Calculated maximum atomic spin moment and volume per atom of crystals that contain silicon

We calculate the maximum atomic spin moment and volume per atom of 12 crystals that contain silicon with PBE in VASP 6.6.1, and the table below gives the results.

| crystal | structure | max. spin moment of an atom (μB) | volume per atom (Å³) |
|---|---|---|---|
| Sr2CoSi2Ge | Fmmm | 0.82 | 23.2 |
| Ca3Zn2Ni2Si4 | P-3m1 | 0.00 | 19.7 |
| Mn2Cu4SiGeS8 | Pm | 4.17 | 19.0 |
| Lu3Cr2Si3 | Cmcm | 2.15 | 18.5 |
| Nb10Cr3Si | P6_3/mmc | 0.00 | 17.2 |
| Nb4MnSi | P4/mcc | 1.25 | 16.5 |
| Zr2MnSi3Ge | Cmcm | 2.26 | 16.5 |
| Ti9V4Si | P6_3/mmc | 0.00 | 16.3 |
| ZnFe3Si6 | R-3m | 0.15 | 13.9 |
| Co16W6SiGe6 | Fm-3m | 0.00 | 12.2 |
| LiNi2Si3 | I4_1/amd | 0.00 | 11.7 |
| Fe2Si | P-3m1 | 2.58 | 10.8 |

In this table, volume per atom and maximum atomic spin moment show no clear relation. We split the table into the 3 crystals that contain manganese and the others. The mean maximum atomic spin moment is 2.56 μB for the first group and 0.63 μB for the second.

With PBE, volumes usually come out slightly too large and densities slightly too low. The results say nothing about whether all of these crystals can be made. Some of them exist only on paper.